### Overview of the calculated minimum direct gaps of crystals that contain oxygen

Calculations with PBEsol, carried out in Quantum ESPRESSO 7.5, provided the minimum direct gaps of the 12 crystals that contain oxygen given in the table. The crystal structures were relaxed beforehand with LDA. The column for the mean atomic mass contains no calculated results, since this quantity is determined by the formula.

```
crystal	structure	minimum direct gap (eV)	mean atomic mass (u)
HfO2	rutile	4.1	70
ZrSnO3	cubic perovskite	1.7	52
SnO2	rutile	1.1	50
Zr3HfO8	C222	4.1	48
WMoO6	P4mm	0.2	47
LaAlO3	R-3c	3.9	43
Zr3SiO8	Pmm2	3.1	36
LiNbO3	R3c	3.5	30
TiO2	I4_1/amd	2.5	27
TiO2	P4_2/mnm	1.9	27
MgO	P4_2/mnm	3.6	20
MgO	zinc blende	3.7	20
```

The mean atomic mass does not follow the minimum direct gap in any clear way for these crystals.